For 10 crystals of space group R3m, we calculated the lattice parameter a, maximum zone-centre phonon frequency without LO shift and density with optPBE-vdW, using VASP. The results are collected in the following table. The column with the mean atomic mass needs no calculation, since the formula alone determines it.

| crystal | a (Å) | mean atomic mass (u) | max. phonon at Γ, no LO shift (cm⁻¹) | density (g/cm³) |
|---|---|---|---|---|
| ZnAlSeN | 3.4701 | 46.34 | 504.9 | 4.759 |
| ZnAlPSe | 3.9675 | 50.58 | 418.4 | 3.772 |
| Ga2TeSe2 | 3.8374 | 85.00 | 217.5 | 5.647 |
| NbSe2 | 3.4931 | 83.62 | 267.8 | 5.993 |
| SnSe2 | 3.9314 | 92.22 | 185.5 | 5.878 |
| ZnAlSbSe | 4.2895 | 73.27 | 332.2 | 4.436 |
| NbTe2 | 3.7216 | 116.04 | 223.2 | 6.845 |
| TaS2 | 3.3524 | 81.69 | 385.6 | 6.666 |
| MoSe2 | 3.3458 | 84.63 | 333.6 | 6.489 |
| Sc2TeSe2 | 3.9601 | 75.09 | 267.8 | 4.663 |

Looking at the maximum zone-centre phonon frequency without LO shift column, the values range from 185.5 cm⁻¹ for SnSe2 up to 504.9 cm⁻¹ for ZnAlSeN. In most cases, the crystal with the higher maximum zone-centre phonon frequency without LO shift has the lower mean atomic mass. This does not hold for MoSe2 and Sc2TeSe2. The maximum zone-centre phonon frequency without LO shift of MoSe2 is higher (333.6 cm⁻¹ against 267.8 cm⁻¹), but its mean atomic mass of 84.63 u is higher than the 75.09 u of Sc2TeSe2. Averaged over the 3 crystals that contain zinc, the maximum zone-centre phonon frequency without LO shift is 418.5 cm⁻¹. For the remaining crystals the mean is 268.7 cm⁻¹.